The table below gives the ionisation energy, electron affinity and band gap for 8 films that contain magnesium, all of them calculated with optB88-vdW in SIESTA. Before these calculations, I had relaxed all structures with PBEsol.

| crystal | crystal structure | film | ionisation energy (eV) | electron affinity (eV) | band gap (eV) |
|---|---|---|---|---|---|
| MgZn2P2(11-20) | – | 8 Å, Zn at the surface | 4.698 | 3.69 | 1.0 |
| MgZnCdP2(11-20) | – | 8 Å, Cd at the surface | 4.450 | 4.04 | 0.4 |
| ScAlMgO4(11-20) | R3m | 8.1 Å | 5.779 | 1.94 | 3.8 |
| MgZnHg3Te5(100) | Imm2 | 9.1 Å | 5.287 | 4.03 | 1.3 |
| MgZnPI(11-20) | P3m1 | 6.4 Å | 5.245 | 3.50 | 1.7 |
| MgCdTe2(110) | I-42d | 9.1 Å | 5.736 | 3.58 | 2.2 |
| Mg2SiSnN4(100) | I-4 | 4.7 Å | 4.452 | 3.58 | 0.9 |
| MgSe(11-20) | wurtzite | 10.5 Å | 6.470 | 3.44 | 3.0 |

The electron affinity ranges from 1.94 eV for ScAlMgO4(11-20) to 4.04 eV for MgZnCdP2(11-20). On the whole, the electron affinity falls as the band gap rises: where the band gap is larger, the electron affinity is mostly smaller. This does not hold for MgZnHg3Te5(100) and Mg2SiSnN4(100). Although MgZnHg3Te5(100) has the larger band gap (1.3 eV against 0.9 eV), its electron affinity (4.03 eV) is larger than that of Mg2SiSnN4(100) (3.58 eV).